### Elastic constant C44 and volume per atom, computed for crystals that contain selenium

ABINIT calculations with PBE supplied the elastic constant C44 and volume per atom of the 8 crystals that contain selenium tabulated below. The mean atomic mass is not a calculated result. It follows from the chemical formula.

```
crystal    structure  C44 (GPa)  mean atomic mass (u)  volume per atom (Å³)
HgSe        wurtzite      11.40                139.78                30.777
CdSe       rock salt      24.79                 95.69                23.614
CdSe        wurtzite      12.66                 95.69                29.785
SnSe       rock salt      18.23                 98.84                27.840
CdSe     zinc blende      21.75                 95.69                29.776
MgSe     zinc blende      21.93                 51.64                26.964
BeSe     zinc blende      65.81                 43.99                17.365
HgSe     zinc blende      21.10                139.78                30.720
```

BeSe shows the highest elastic constant C44 in the table (65.81 GPa), while HgSe (wurtzite) shows the lowest (11.40 GPa). In most cases, a crystal whose elastic constant C44 is higher has a smaller volume per atom. Against the trend, CdSe (zinc blende) combines a higher elastic constant C44 than SnSe (21.75 GPa versus 18.23 GPa) with a larger volume per atom (29.776 Å³ versus 27.840 Å³). A mean elastic constant C44 of 32.65 GPa holds for the 4 crystals that have the zinc-blende structure. For the remaining crystals it is 16.77 GPa.